In the table, 14 crystals with the bcc structure are listed together with their lattice parameter a and Fermi velocity, obtained from AM05 calculations performed in VASP.

| crystal | a (Å) | mean Fermi velocity (×10⁵ m/s) |
|---|---|---|
| Au | 3.2382 | 14.07 |
| Ag | 3.2249 | 13.74 |
| Na | 4.2067 | 10.38 |
| Li | 3.4466 | 8.33 |
| Mo | 3.1272 | 8.08 |
| Rb | 5.6704 | 7.36 |
| Ta | 3.2789 | 6.15 |
| Nb | 3.2807 | 5.70 |
| Pd | 3.0780 | 4.95 |
| Ru | 3.0114 | 3.84 |
| Ba | 4.9548 | 3.83 |
| Ti | 3.2107 | 3.10 |
| Co | 2.7603 | 3.00 |
| Sr | 4.7196 | 2.77 |

When the Fermi velocity is compared with the lattice parameter a across the table, no systematic trend emerges. For Au and Nb, the lattice parameters a agree closely (3.2382 Å and 3.2807 Å), while the Fermi velocity is 14.07 ×10⁵ m/s for the first and 5.70 ×10⁵ m/s for the second.